For 10 crystals that contain magnesium, the minimum direct gaps given here were obtained from calculations with G0W0@PBE, performed in VASP. The crystal structures used in these calculations had previously been relaxed with r2SCAN. The mean atomic mass requires no calculation of the crystal, since it is fixed by the chemical formula.

| crystal | structure | mean atomic mass (u) | minimum direct gap (eV) |
|---|---|---|---|
| MgZrS3 | Cm | 42.3 | 1.49 |
| MgHgS2 | R3m | 72.3 | 1.50 |
| Mg3Sb2 | P-3m1 | 63.3 | 1.68 |
| MgZn3O4 | Cm | 35.6 | 2.72 |
| Mg5PbSe3S3 | Cm | 55.2 | 3.51 |
| MgZnO2 | P3m1 | 30.4 | 3.58 |
| MgSe | rock salt | 51.6 | 3.78 |
| MgH2 | Pbcn | 8.8 | 5.77 |
| MgCN2 | R-3m | 16.1 | 6.62 |
| MgBe2N2 | P-3m1 | 14.1 | 6.83 |

Among the crystals in the table, MgBe2N2 has the largest minimum direct gap, at 6.83 eV, and MgZrS3 has the smallest minimum direct gap, at 1.49 eV. A higher mean atomic mass is, for the most part, accompanied by a smaller minimum direct gap. One deviation concerns Mg3Sb2 and MgZrS3. The mean atomic mass is higher for Mg3Sb2, at 63.3 u against 42.3 u, but the minimum direct gap of Mg3Sb2, 1.68 eV, is larger than that of MgZrS3, 1.49 eV. Another exception concerns MgSe, whose mean atomic mass of 51.6 u is higher than the 35.6 u of MgZn3O4, while its minimum direct gap of 3.78 eV is nonetheless larger than the 2.72 eV of MgZn3O4. Taken as a group, the 3 crystals that contain sulfur reach a mean minimum direct gap of 2.17 eV. The mean for the rest of the table is 4.43 eV.